Calculated maximum zone-centre phonon frequency without LO shift and volume per atom of crystals of space group Cmmm

Listed: 11 crystals of space group Cmmm, with their maximum zone-centre phonon frequency without LO shift and volume per atom from rigid-ion Morse calculations in LAMMPS.

```
crystal      max. phonon at Γ, no LO shift (cm⁻¹)  volume per atom (Å³)
CaZnO2                                      673.5                  15.4
Ba4SrZr5O15                                 892.2                  14.7
Ba3Zr2SnO9                                  855.5                  14.5
Ba2SrSn3O9                                  758.0                  13.8
MgZnO2                                      702.0                  12.4
ZrTiO4                                      910.2                  11.6
GeSn3O8                                     890.2                  11.3
TiSnO4                                      871.0                  11.2
SiSn3O8                                     907.6                  11.0
TiGeO4                                      928.6                   9.9
TiSiO4                                      953.2                   9.4
```

The volume per atom tends to be smaller where the maximum zone-centre phonon frequency without LO shift is higher. Ba4SrZr5O15 and MgZnO2 go against this. Ba4SrZr5O15 has the higher maximum zone-centre phonon frequency without LO shift (892.2 cm⁻¹ against 702.0 cm⁻¹), yet its volume per atom is larger: 14.7 Å³ against 12.4 Å³. The largest volume per atom belongs to CaZnO2, at 15.4 Å³. The smallest belongs to TiSiO4, at 9.4 Å³.